Minimum optical phonon frequency, Debye temperature and density of crystals that contain silicon

Listed are 14 crystals that contain silicon with their minimum optical phonon frequency, Debye temperature and density, all computed at the MACE-MPA-0 level in MACE 0.3.16.

```json
[
  {"crystal": "SiGe5Sb8 (Pm)", "min. optical phonon at Γ (cm⁻¹)": 29, "elastic Debye temperature (K)": 139.82, "density (g/cm³)": 5.0},
  {"crystal": "Pt6Si2Ge (P31m)", "min. optical phonon at Γ (cm⁻¹)": -55, "elastic Debye temperature (K)": 217.69, "density (g/cm³)": 15.7},
  {"crystal": "TiPtSi2 (Pmn2_1)", "min. optical phonon at Γ (cm⁻¹)": 65, "elastic Debye temperature (K)": 235.21, "density (g/cm³)": 8.7},
  {"crystal": "NiAg2PtSi4 (Pm)", "min. optical phonon at Γ (cm⁻¹)": 28, "elastic Debye temperature (K)": 248.98, "density (g/cm³)": 7.1},
  {"crystal": "NiIrSiGe (Pmm2)", "min. optical phonon at Γ (cm⁻¹)": 82, "elastic Debye temperature (K)": 263.81, "density (g/cm³)": 10.8},
  {"crystal": "ZrSiPb2O6 (Amm2)", "min. optical phonon at Γ (cm⁻¹)": 43, "elastic Debye temperature (K)": 299.43, "density (g/cm³)": 7.4},
  {"crystal": "ZrWSi2 (Pmc2_1)", "min. optical phonon at Γ (cm⁻¹)": 39, "elastic Debye temperature (K)": 340.14, "density (g/cm³)": 8.7},
  {"crystal": "ScInSiSnO7 (P1)", "min. optical phonon at Γ (cm⁻¹)": 81, "elastic Debye temperature (K)": 417.21, "density (g/cm³)": 4.7},
  {"crystal": "Lu2Si3O9 (P6_3/mcm)", "min. optical phonon at Γ (cm⁻¹)": 56, "elastic Debye temperature (K)": 437.57, "density (g/cm³)": 5.3},
  {"crystal": "HfCo6Si2Ge4 (P-6m2)", "min. optical phonon at Γ (cm⁻¹)": -46, "elastic Debye temperature (K)": 462.88, "density (g/cm³)": 8.7},
  {"crystal": "Ru2SiGe (Pmc2_1)", "min. optical phonon at Γ (cm⁻¹)": 84, "elastic Debye temperature (K)": 477.89, "density (g/cm³)": 8.7},
  {"crystal": "Ti3CoSi4 (Pm)", "min. optical phonon at Γ (cm⁻¹)": 109, "elastic Debye temperature (K)": 538.42, "density (g/cm³)": 4.7},
  {"crystal": "Mn3Si (Pm-3n)", "min. optical phonon at Γ (cm⁻¹)": 102, "elastic Debye temperature (K)": 563.03, "density (g/cm³)": 7.2},
  {"crystal": "Mg4SiSnO8 (C2/m)", "min. optical phonon at Γ (cm⁻¹)": 137, "elastic Debye temperature (K)": 639.37, "density (g/cm³)": 4.0}
]
```

The highest Debye temperature belongs to Mg4SiSnO8 (639.37 K), the lowest Debye temperature to SiGe5Sb8 (139.82 K). As a rule, the Debye temperature is higher where the minimum optical phonon frequency is higher. The tendency fails for TiPtSi2 compared with HfCo6Si2Ge4: minimum optical phonon frequency 65 cm⁻¹ against -46 cm⁻¹, yet Debye temperature 235.21 K against 462.88 K, so its Debye temperature is lower despite its higher minimum optical phonon frequency.

In the phonon frequency table, a negative value stands for an imaginary frequency, which indicates that the structure is unstable in this form.